**Results for elastic constant C13 and longitudinal speed of sound of crystals of four elements**

For 9 crystals of four elements, the elastic constant C13 and longitudinal speed of sound were calculated with SevenNet-0+D3(BJ) using SevenNet 0.13.0, and the values are given below.

```
crystal     structure  C13 (GPa)  longitudinal speed of sound (km/s)
Cs2CdTe2O6       R-3m       24.5                               3.426
LaZnSbO        P4/nmm       46.9                               3.639
LaZnPO         P4/nmm       54.4                               4.668
ZnAl2SiAs4      I-42m       57.5                               5.011
Ba2TiPbO6      P4/mmm       73.3                               5.720
ScGa2BiO6          R3       84.1                               5.648
KLaSn2O6       P4/mmm       89.4                               6.229
Cd2SiGeO6          R3       98.3                               6.053
AlGaIn2O6       P-6m2      133.8                               6.709
```

- For AlGaIn2O6 an elastic constant C13 of 133.8 GPa was obtained, the highest in the set, and for Cs2CdTe2O6 one of 24.5 GPa, the lowest.
- A tendency is seen for the longitudinal speed of sound to rise with the elastic constant C13: a higher elastic constant C13 mostly goes with a higher longitudinal speed of sound.
- One exception is given by ScGa2BiO6, whose elastic constant C13 (84.1 GPa) is higher than that of Ba2TiPbO6 (73.3 GPa) while its longitudinal speed of sound (5.648 km/s) is lower than that of Ba2TiPbO6 (5.720 km/s).
- Averaged over the 3 crystals that contain zinc, the elastic constant C13 is 52.9 GPa, while the remaining crystals average 83.9 GPa.

It is not shown by calculations of this kind whether all of these crystals can be made, and some of them exist only on paper.